The values below were calculated, not measured. They cover substitution energy, maximum gap near the Fermi level and distance to the site's neighbours for 13 point defects in crystals that contain oxygen and were obtained with r2SCAN+rVV10 in the unnamed code.

```
crystal    crystal structure                      defect  substitution energy (eV)  max. gap near the Fermi level (eV)  mean distance to neighbours (Å)
La2MgMnO6                R-3  Ca-doped, cell of 40 atoms                     0.635                                2.74                             2.17
GeO2                  rutile  Li-doped, cell of 24 atoms                     6.414                                2.41                             1.96
SrTiO3      cubic perovskite  Ga-doped, cell of 40 atoms                     6.064                                2.34                             1.97
YCuO2                   R-3m  Co-doped, cell of 28 atoms                     0.263                                2.27                             1.80
CaV2O6                  C2/m  Se-doped, cell of 54 atoms                     3.395                                1.90                             2.19
PbO                   P6_3mc  Bi-doped, cell of 32 atoms                     1.176                                1.63                             2.20
Ba3MoO6                 C2/m  Pb-doped, cell of 40 atoms                     3.593                                1.60                             2.49
AlAgO2              P6_3/mmc  Tl-doped, cell of 32 atoms                     8.512                                1.53                             2.16
Ga4CdO7                 C2/c  Ni-doped, cell of 24 atoms                     3.559                                1.44                             1.85
Ta2O5                   Cmmm  Ru-doped, cell of 28 atoms                     8.053                                0.91                             1.94
ZnAg2SiO4                 Pc  Hg-doped, cell of 32 atoms                     3.102                                0.70                             2.23
PbTiO3                  P4mm  As-doped, cell of 30 atoms                     6.520                                0.66                             2.39
InAgO2                  R-3m  Ge-doped, cell of 28 atoms                     0.576                                0.52                             1.94
```

In this set, substitution energy and distance to the site's neighbours appeared unrelated.